The following 13 crystals of space group P31m are listed with their formation energy and longitudinal speed of sound, as calculated with PBEsol in the unnamed program.

| crystal | formation energy (eV/atom) | longitudinal speed of sound (km/s) |
|---|---|---|
| B6AsN5 | -0.70 | 12.817 |
| Ga6AsN5 | -0.40 | 6.671 |
| Mg3ZnCd2Te6 | -0.60 | 3.466 |
| In6AsN5 | 0.04 | 5.097 |
| Si3GePb2C6 | 0.57 | 6.842 |
| Si9Ge2Sn | 0.06 | 6.843 |
| Al3GaIn2P6 | -0.41 | 6.106 |
| AlGa2In3N6 | -0.35 | 6.381 |
| MgZn3Cd2O6 | -1.49 | 5.357 |
| Al6AsN5 | -1.15 | 9.034 |
| Mg2ZnCd3Te6 | -0.52 | 3.387 |
| Ta5NbC3 | -0.65 | 5.726 |
| ScIn5N6 | -0.28 | 5.669 |

No consistent pattern links the longitudinal speed of sound to the formation energy in these data. The formation energy ranges from -1.49 eV/atom for MgZn3Cd2O6 to 0.57 eV/atom for Si3GePb2C6.